### Crystals of three elements: calculated volume per atom and density

The volume per atom and density shown here for 12 crystals of three elements were obtained by calculation, with PET-MAD-S 1.6+D3(BJ) as the method and UPET 0.3.1 as the program. Unlike the other columns, the mean atomic mass needs no calculation beyond the chemical formula.

| crystal | volume per atom (Å³) | density (g/cm³) | mean atomic mass (u) |
|---|---|---|---|
| ZnGeN2 (P3m1) | 11.4 | 6.0 | 42 |
| YAlN2 (P3m1) | 14.0 | 4.3 | 36 |
| GaIn3N4 (R3m) | 14.4 | 6.8 | 59 |
| Al2PN (Pmc2_1) | 14.6 | 2.8 | 25 |
| ZrSiO4 (P321) | 20.0 | 2.5 | 31 |
| Sc2SeC (P3m1) | 21.0 | 3.6 | 45 |
| Al3Ga4As7 (R3m) | 22.5 | 4.7 | 63 |
| WTeSe (P-3m1) | 23.0 | 9.4 | 130 |
| Y2CdS4 (spinel) | 25.1 | 4.0 | 60 |
| AsPTe3 (P2/m) | 26.8 | 6.0 | 98 |
| Ba3Cd2As4 (C2/m) | 29.3 | 5.9 | 104 |
| HgPbSe2 (P3m1) | 34.0 | 6.9 | 141 |

On the whole, crystals with a larger volume per atom also have a higher mean atomic mass, though the pattern is not without exceptions. Al2PN does not fit this tendency: its volume per atom is larger than that of ZnGeN2 (14.6 Å³ against 11.4 Å³), yet its mean atomic mass is lower (25 u against 42 u).

The mean volume per atom is 13.6 Å³ for the 4 crystals that contain nitrogen and 25.2 Å³ for all the others. Of all the crystals listed, HgPbSe2 has the largest volume per atom (34.0 Å³) and ZnGeN2 the smallest (11.4 Å³).